Calculated band gaps for crystals that contain copper

The table below lists band gaps for 15 crystals that contain copper, calculated with HSE03 in VASP. The crystal structures had been relaxed beforehand with a different method, PBEsol. Unlike the other columns, the mean atomic mass was not calculated but derived from the formula.

```
crystal        structure  mean atomic mass (u)  band gap (eV)
Mg4GaCuO6           P2/m                    27           1.85
CuH             wurtzite                    32           1.39
AlInCu2O4           P2/m                    42           2.26
AlCuSn2O6           Pmm2                    42           0.00
Cu2O               Pn-3m                    48           1.82
CdCu2SnO4           C2/m                    53           1.27
CsCu2Cl3            Cmcm                    61           3.50
CsCuS2              Cmcm                    65           1.55
CsRb3CuIrC4         P3m1                    69           1.17
ZnCu2GeSe4         I-42m                    73           0.63
Cu2ZnSnSe4         I-42m                    78           0.43
CsCu2Br3            Cmcm                    83           3.19
CrCuTe2            P-3m1                    93           0.00
CuI          zinc blende                    95           2.48
CsCu2I3             Cmcm                   107           3.35
```

The series CsCu2Cl3 3.50 eV, CsCu2Br3 3.19 eV, CsCu2I3 3.35 eV replaces one element by the next heavier member of its group each time. The band gap does not change in one direction along it. Within this set, the band gap gives no clear indication of the mean atomic mass. The mean band gap is 0.57 eV among the 3 crystals that contain tin and 1.93 eV among the remainder.